Calculated effective electron mass and mean nearest-neighbour distance of crystals that contain niobium

This report covers 7 crystals that contain niobium. Their effective electron mass and mean nearest-neighbour distance were obtained from r2SCAN+D3(BJ) calculations carried out in VASP and are given in the following table. It should be stated that the mean atomic mass follows from the formula alone and is not a calculated quantity.

<table>
<tr><th>crystal</th><th>structure</th><th>electron mass (mₑ)</th><th>mean nearest-neighbour distance (Å)</th><th>mean atomic mass (u)</th></tr>
<tr><td>NbCl5</td><td>I4/m</td><td>1.333</td><td>2.3385</td><td>45.0</td></tr>
<tr><td>NbBiC2</td><td>P6_3mc</td><td>0.415</td><td>2.1200</td><td>81.5</td></tr>
<tr><td>NbI2Cl2</td><td>Immm</td><td>1.655</td><td>2.5269</td><td>83.5</td></tr>
<tr><td>NbAuSe2O7</td><td>Cmcm</td><td>0.668</td><td>1.8182</td><td>50.9</td></tr>
<tr><td>NbInF8</td><td>Amm2</td><td>0.884</td><td>1.9746</td><td>36.0</td></tr>
<tr><td>NbS2Cl2</td><td>C2/m</td><td>1.903</td><td>2.3224</td><td>45.6</td></tr>
<tr><td>NbSeSBr2</td><td>C2/m</td><td>1.339</td><td>2.4583</td><td>72.7</td></tr>
</table>

The values of mean nearest-neighbour distance are bounded by those of NbI2Cl2 and NbAuSe2O7, at 2.5269 Å and 1.8182 Å respectively. In general, the larger the mean nearest-neighbour distance, the larger the effective electron mass, with some exceptions. NbSeSBr2 and NbS2Cl2 form an exception: the larger mean nearest-neighbour distance belongs to NbSeSBr2 (2.4583 Å, compared with 2.3224 Å), whereas its effective electron mass (1.339 mₑ) is smaller than that of NbS2Cl2 (1.903 mₑ).